For 14 crystals of space group Pmc2_1 that contain silicon, the formation energy, density and lattice parameter a were calculated in the unnamed code with PBE. The results are tabulated here. The column of mean atomic mass comes from the chemical formula alone.

| crystal | mean atomic mass (u) | formation energy (eV/atom) | density (g/cm³) | a (Å) |
|---|---|---|---|---|
| Si2GeC | 35.20 | 0.191 | 3.83 | 3.455 |
| Ni3PdSi4 | 49.35 | -0.492 | 6.33 | 3.366 |
| Ni2SiGe | 54.53 | -0.384 | 6.98 | 3.453 |
| YNbSi2 | 59.50 | -0.624 | 5.45 | 3.817 |
| Ni3IrSi4 | 60.08 | -0.552 | 7.74 | 3.385 |
| TiWSi2 | 71.97 | -0.371 | 8.23 | 3.958 |
| VWSi2 | 72.74 | -0.226 | 8.71 | 4.049 |
| Pd2SiGe | 78.39 | -0.478 | 8.22 | 3.545 |
| HfNbSi2 | 81.89 | -0.680 | 8.33 | 3.765 |
| NbWSi2 | 83.23 | -0.270 | 9.23 | 4.131 |
| NiPtSiGe | 88.62 | -0.483 | 10.16 | 3.524 |
| PdPtSi2 | 89.42 | -0.604 | 9.75 | 3.558 |
| HfWSi2 | 104.62 | -0.314 | 11.06 | 4.044 |
| TiPt2Si | 116.53 | -0.800 | 12.46 | 4.525 |

TiPt2Si has the highest density in the table (12.46 g/cm³), and Si2GeC has the lowest density (3.83 g/cm³). A higher density mostly goes with a higher mean atomic mass in this table.

Ni3PdSi4 has a higher density than YNbSi2 (6.33 g/cm³ against 5.45 g/cm³). Its mean atomic mass is nevertheless lower: 49.35 u against 59.50 u. Volume per atom 18.1 Å³ for YNbSi2, 13.0 Å³ for Ni3PdSi4. This difference accounts for the lower density of YNbSi2, whose atoms are heavier. Of the listed crystals, 3 contain platinum. Their mean density is 10.79 g/cm³, against 7.65 g/cm³ for the remainder.